## Table of ionisation energy, electron affinity and minimum direct gap for films that contain magnesium

Below are r2SCAN+rVV10 values of ionisation energy, electron affinity and minimum direct gap for 7 films that contain magnesium, all calculated with VASP. Lattice parameters and atomic positions were fixed at the values from a PBEsol relaxation.

```
crystal              crystal structure                    film  ionisation energy (eV)  electron affinity (eV)  minimum direct gap (eV)
MgO(110)                     rock salt                  13.4 Å                   4.872                     2.3                     2.62
CaMg2Sb2(0001)                   P-3m1                  22.4 Å                   4.026                     2.6                     2.18
MgZnO2(001)                   I4_1/amd                  10.6 Å                   4.663                     2.7                     3.45
Mg3Zn5Sn2O10(11-20)                  –  8 Å, Sn at the surface                   5.588                     3.4                     2.29
MgCd2Te3(010)                     Imm2                  13.7 Å                   5.826                     3.7                     2.09
MgHg4Te5(100)                    I-4m2                   6.9 Å                   5.068                     4.1                     1.00
MgZn4S5(100)                       I-4                  12.8 Å                   6.287                     4.2                     2.10
```

MgHg4Te5(100) sits at the bottom of the minimum direct gap range with 1.00 eV, and MgZnO2(001) at the top with 3.45 eV. Across the table, a larger electron affinity generally occurs with a smaller minimum direct gap.

The trend does not hold for MgZnO2(001) and MgO(110), among others: MgZnO2(001) has the larger electron affinity of the two (2.7 eV against 2.3 eV) but a larger minimum direct gap (3.45 eV against 2.62 eV). The 3 crystals that contain oxygen have a mean minimum direct gap of 2.79 eV, the others one of 1.84 eV.